The table below lists the minimum direct gaps of 10 crystals that contain cadmium, calculated with LDA in Elk. The crystal structures had been relaxed beforehand with PBE, a different method from the one used here. The column with the mean atomic mass is derived from the formula, not from the calculated results.

```
crystal	mean atomic mass (u)	minimum direct gap (eV)
CdSe (wurtzite)	95.69	0.3
ZnCdTe2 (P3m1)	108.25	0.4
ZnCd2Te3 (I-4m2)	112.17	0.4
SrCd2P2 (P-3m1)	74.88	0.5
MgCd2Te2S (Imm2)	89.40	0.7
MgCdO2 (P3m1)	42.18	0.7
MgCdS2 (P3m1)	50.21	1.6
Sc2CdS4 (I-4)	47.22	2.5
CdF2 (P4_2/mnm)	50.14	2.6
Sr3CdF8 (Pm-3m)	43.94	4.6
```

Minimum direct gap and mean atomic mass run roughly against each other: the crystals with a larger minimum direct gap mostly have a lower mean atomic mass. A counterexample is given by CdF2 and MgCdO2. Although CdF2 has the larger minimum direct gap (2.6 eV against 0.7 eV), a higher mean atomic mass is obtained for it (50.14 u against 42.18 u). The 3 crystals that contain tellurium have a mean minimum direct gap of 0.5 eV. For the remaining crystals it is 1.8 eV.